### Calculated maximum atomic spin moment and volume per atom for crystals of space group P6/mmm that contain carbon

What this table holds is the maximum atomic spin moment and volume per atom of 11 crystals of space group P6/mmm that contain carbon. None of it is measured: every value comes from PBE calculations run in VASP.

| crystal | max. spin moment of an atom (μB) | volume per atom (Å³) |
|---|---|---|
| CaNi4C | 0.00 | 12.3 |
| YVCo3C | 0.00 | 12.4 |
| LaNi4C | 0.00 | 12.9 |
| La3Ni13C2 | 0.00 | 13.4 |
| V7Cu3B2C6 | 0.00 | 9.0 |
| Li2In3Co9C4 | 0.17 | 12.6 |
| Y3Ni13C2 | 0.35 | 12.7 |
| Hf6TaCo3C8 | 0.94 | 10.9 |
| Lu2Mn3Co4C3 | 1.77 | 11.3 |
| LuMn3CoC | 1.93 | 12.6 |
| BaFe3NiC | 2.01 | 13.9 |

If you run down the column, BaFe3NiC has the largest volume per atom at 13.9 Å³, and V7Cu3B2C6 has the smallest at 9.0 Å³. Knowing the maximum atomic spin moment of a crystal here doesn't tell you much about its volume per atom, since the two aren't related in any obvious way. The mean volume per atom is 13.0 Å³ for the 5 crystals that contain nickel and 11.5 Å³ for all the rest.